### Computed minimum direct gap and ionisation energy of films that contain chlorine

We computed minimum direct gap and ionisation energy with PBEsol in VASP for 10 films that contain chlorine, and the table gives the results. The geometries come from an earlier relaxation with PBE.

| crystal | crystal structure | film | minimum direct gap (eV) | ionisation energy (eV) |
|---|---|---|---|---|
| CsCl(110) | rock salt | 22.5 Å | 4.2 | 5.48 |
| Na5I2Cl3(100) | C2/m | 18.4 Å | 3.5 | 6.58 |
| CsTlBrCl(110) | P4mm | 3.4 Å | 3.3 | 5.26 |
| Tl3ICl2(11-20) | P-6m2 | 9.2 Å | 2.5 | 5.36 |
| Na3ICl2(10-10) | P-3m1 | 11.0 Å | 3.1 | 5.74 |
| Pb2ClOF(110) | Cmme | 5.3 Å | 3.0 | 5.54 |
| AgCl(001) | rock salt | 5.6 Å | 2.2 | 5.86 |
| Cs2BrCl(10-10) | R-3m | 7.4 Å | 3.7 | 5.07 |
| CuCl(10-10) | wurtzite | 10.0 Å | 1.2 | 5.47 |
| LaCl3(10-10) | P6_3/m | 13.2 Å | 3.8 | 7.68 |

The minimum direct gap and the ionisation energy appear to vary independently across this table. Averaged over the 3 crystals that contain caesium, the minimum direct gap is 3.7 eV, compared with 2.8 eV for the rest.